Results for films with (11-20) faces that contain phosphorus: band gap and electron affinity

The table lists the band gap and electron affinity of 7 films with (11-20) faces that contain phosphorus, calculated with revPBE in GPAW. The crystal structures were relaxed beforehand with PBE.

| crystal | crystal structure | film | band gap (eV) | electron affinity (eV) |
|---|---|---|---|---|
| AlInAsP(11-20) | R3m | 4.1 Å | 2.00 | 3.5 |
| GaInP2(11-20) | P3m1 | 4.0 Å | 1.99 | 3.6 |
| AlGaInP3(11-20) | P3m1 | 8.0 Å | 1.48 | 3.9 |
| GaInAsP(11-20) | R3m | 8.3 Å | 1.28 | 3.8 |
| AlInSbP(11-20) | R3m | 8.5 Å | 0.95 | 3.9 |
| InBP2(11-20) | R3m | 7.4 Å | 0.62 | 4.3 |
| AlGaSbP(11-20) | P3m1 | 6.2 Å | 0.57 | 4.4 |

The electron affinity ranges from 3.5 eV for AlInAsP(11-20) to 4.4 eV for AlGaSbP(11-20). Crystals with a larger band gap tend to have a smaller electron affinity. An exception is AlGaInP3(11-20). With a larger band gap than GaInAsP(11-20) (1.48 eV and 1.28 eV), it has the larger electron affinity (3.9 eV and 3.8 eV).